Computed density and minimum optical phonon frequency: crystals that contain rhenium

Below are density and minimum optical phonon frequency of 17 crystals that contain rhenium, all computed with PET-OMat-S using UPET 0.3.1.

| crystal | structure | density (g/cm³) | min. optical phonon at Γ (cm⁻¹) |
|---|---|---|---|
| MgReS4 | P2/m | 5.2 | 110.39 |
| CrReW2O12 | Imm2 | 5.9 | -81.77 |
| Re3MoO12 | Cmmm | 6.4 | 32.17 |
| RbRe2O6 | Fd-3m | 6.7 | -86.87 |
| CsRe2P2 | I4/mmm | 8.1 | 49.36 |
| NbCo2ReP2 | Pmn2_1 | 10.3 | 102.15 |
| Ti2RuRe | Heusler | 10.7 | 169.13 |
| Cr3Re | P4/mmm | 11.3 | 42.61 |
| FeRe3Si4 | R3 | 11.4 | 108.55 |
| Ru2ReSi | Heusler | 12.4 | -87.75 |
| ReB2 | P6_3/mmc | 12.5 | 150.62 |
| NbRe | Cmmm | 14.1 | 144.90 |
| Re5Mo3 | P4/mmm | 16.5 | -102.50 |
| Ta2RuRe | Heusler | 16.6 | 145.08 |
| Mn3Pt2Re3 | P-6m2 | 17.0 | 74.94 |
| TaRe | Cmmm | 18.5 | 132.07 |
| OsRe3 | Pm-3n | 20.6 | 71.30 |

The highest minimum optical phonon frequency belongs to Ti2RuRe (169.13 cm⁻¹), the lowest to Re5Mo3 (-102.50 cm⁻¹). No clear link between the density and the minimum optical phonon frequency appears here. Negative frequencies in the table denote imaginary modes, so the structure is not stable in this form.